**Results for point defects in crystals that contain lithium: change in volume per atom, maximum gap near the Fermi level and maximum atomic spin moment**

For 12 point defects in crystals that contain lithium, the change in volume per atom, maximum gap near the Fermi level and maximum atomic spin moment were calculated with LDA in VASP 6.6.1. The values are collected in the following table.

| crystal | crystal structure | defect | change in volume (%) | max. gap near the Fermi level (eV) | max. spin moment of an atom (μB) |
|---|---|---|---|---|---|
| LiNbO3 | R3c | Zr-doped, cell of 40 atoms | 1.168 | 3.398 | 0.074 |
| LiAsO3 | R-3 | Ge-doped, cell of 40 atoms | 0.131 | 3.807 | 0.079 |
| Li2NbBiO6 | R3 | Zr-doped, cell of 40 atoms | −0.761 | 1.812 | 0.107 |
| Li2TaNbO6 | R3 | Ti-doped, cell of 40 atoms | −0.619 | 3.320 | 0.126 |
| Li2Si2O5 | Ccc2 | Cl-doped, cell of 36 atoms | 4.294 | 4.321 | 0.157 |
| LiAlO2 | R-3m | Cd-doped, cell of 64 atoms | 5.042 | 5.094 | 0.246 |
| CaLi6Cl8 | Fm-3m | Pb-doped, cell of 30 atoms | 11.437 | 3.011 | 0.275 |
| LiAlC2O6 | R-3 | P-doped, cell of 40 atoms | 10.086 | 1.625 | 0.358 |
| RbLiO | P6_3/mmc | Ni-doped, cell of 24 atoms | 0.699 | 0.525 | 0.806 |
| LiAgCl2 | I4_1/amd | Ni-doped, cell of 32 atoms | −1.716 | 0.328 | 0.809 |
| Li7TaO6 | R3 | 7.14% Ni | 1.114 | 0.852 | 0.899 |
| Li3FeF6 | P-31m | Ni-doped, cell of 30 atoms | 3.205 | 1.150 | 4.010 |

- A crystal with a larger maximum atomic spin moment usually has a smaller maximum gap near the Fermi level, with some exceptions.
- One counterexample is Cd-doped LiAlO2, whose maximum atomic spin moment of 0.246 μB is larger than that of Zr-doped LiNbO3 (0.074 μB). Its maximum gap near the Fermi level of 5.094 eV is nevertheless larger than the 3.398 eV found for Zr-doped LiNbO3.
- With 4.010 μB, the maximum atomic spin moment of Ni-doped Li3FeF6 is the largest in the table. That of Zr-doped LiNbO3, 0.074 μB, is the smallest.